**Results for crystals that contain oxygen: band gaps**

In this table you will find 11 crystals that contain oxygen. I computed their band gaps with PBEsol, running GPAW 26.7.0. Before these calculations, the structures had been relaxed with another method, namely LDA. Unlike the other values, the mean atomic mass follows from the chemical formula and not from the calculations. Band gaps calculated with PBEsol are usually smaller than measured ones.

```
crystal    structure  mean atomic mass (u)  band gap (eV)
SiO2          P6_222                  20.0           5.66
LuAlO3           R32                  50.0           4.18
TaGaO4            P1                  52.4           4.07
NaNO3           R-3c                  17.0           3.17
ScInO3          P3m1                  41.6           2.34
GeSnO4          Cmmm                  42.6           1.21
SnC3O8          C2/m                  23.6           0.87
VOF             R-3m                  28.6           0.80
W2MoO9        P4/mmm                  50.6           0.00
VO2         P4_2/mnm                  27.6           0.00
TaNbMo2O8       Cmm2                  49.5           0.00
```

If there is a connection between mean atomic mass and band gap in these crystals, the table does not show it clearly. LuAlO3 and TaNbMo2O8 have nearly the same mean atomic mass (50.0 u and 49.5 u), but their band gap differs clearly: 4.18 eV against 0.00 eV.